### Fermi velocities of crystals of two elements, calculated values

I calculated the Fermi velocities of 8 crystals of two elements with MS2 in VASP. The results are in the table. These values rest on structures relaxed with PBEsol. The mean atomic mass in the table is not a calculated result. It follows from the formula.

```
crystal           mean Fermi velocity (×10⁵ m/s)  mean atomic mass (u)
CrN (rock salt)                              2.4                    33
NiCu (P4/mmm)                                3.5                    61
SbO2 (fluorite)                              3.9                    51
FeCo (CsCl type)                             4.7                    57
LaGa2 (P6/mmm)                               4.8                    93
MnTe (NiAs type)                             5.0                    91
CuPt (R-3m)                                  7.5                   129
CuSn (NiAs type)                            12.0                    91
```

On the whole, the Fermi velocity is higher where the mean atomic mass is higher. Compare LaGa2 with CuSn: mean atomic mass 93 u against 91 u, Fermi velocity 4.8 ×10⁵ m/s against 12.0 ×10⁵ m/s. The mean atomic mass of LaGa2 is higher, and still its Fermi velocity is lower. The Fermi velocity is highest for CuSn (12.0 ×10⁵ m/s) and lowest for CrN (2.4 ×10⁵ m/s).